The table below gives the electron affinity and minimum direct gap for 17 films with (11-20) faces. All numbers come from HSE06 calculations run in VASP 6.6.1. The crystal structures had been relaxed with PBEsol before these calculations.

\begin{tabular}{lrrrr}
\hline
crystal & crystal structure & film & electron affinity (eV) & minimum direct gap (eV) \\
\hline
AlBN2(11-20) & P3m1 & 8.6 Å & 2.1 & 3.9 \\
RbLaS2(11-20) & R-3m & 8.5 Å & 1.4 & 3.5 \\
CdZnS2(11-20) & R3m & 9.8 Å & 3.6 & 3.1 \\
ScAgS2(11-20) & R3m & 7.4 Å & 3.5 & 2.8 \\
Al2PN(11-20) & P3m1 & 5.2 Å & 3.6 & 2.5 \\
ZnCd2Te3(11-20) & P3m1 & 6.7 Å & 3.4 & 2.4 \\
GaAlAs2(11-20) & P3m1 & 8.0 Å & 3.7 & 2.3 \\
GaInAsP(11-20) & R3m & 8.1 Å & 3.6 & 2.0 \\
Li2SnN2(11-20) & P-3m1 & 4.9 Å & 3.4 & 1.5 \\
HgTe(11-20) & wurtzite & 9.2 Å & 4.0 & 1.5 \\
LiSbTe2(11-20) & R-3m & 8.5 Å & 3.9 & 1.4 \\
InN(11-20) & wurtzite & 5.3 Å & 4.6 & 1.3 \\
Al2BiAs(11-20) & P3m1 & 6.4 Å & 4.3 & 1.1 \\
Al4C3(11-20) & R-3m & 5.0 Å & 4.2 & 1.1 \\
GeTe(11-20) & R3m & 6.2 Å & 4.2 & 1.1 \\
Ga3SbAsP(11-20) & P3m1 & 6.1 Å & 4.6 & 0.9 \\
Mg5Si5Bi2As8(11-20) & – & 10 Å, Bi at the surface & 4.0 & 0.7 \\
\hline
\end{tabular}

When the electron affinity is larger, the minimum direct gap is usually smaller. Comparing InN(11-20) and Mg5Si5Bi2As8(11-20) shows an exception. The electron affinity is larger for InN(11-20) (4.6 eV) than for Mg5Si5Bi2As8(11-20) (4.0 eV). The minimum direct gap, however, is larger for InN(11-20) (1.3 eV) than for Mg5Si5Bi2As8(11-20) (0.7 eV). Likewise, CdZnS2(11-20) and Li2SnN2(11-20) go against the tendency. The electron affinity is larger for CdZnS2(11-20) (3.6 eV) than for Li2SnN2(11-20) (3.4 eV). The minimum direct gap of CdZnS2(11-20) (3.1 eV) is nevertheless larger than that of Li2SnN2(11-20) (1.5 eV).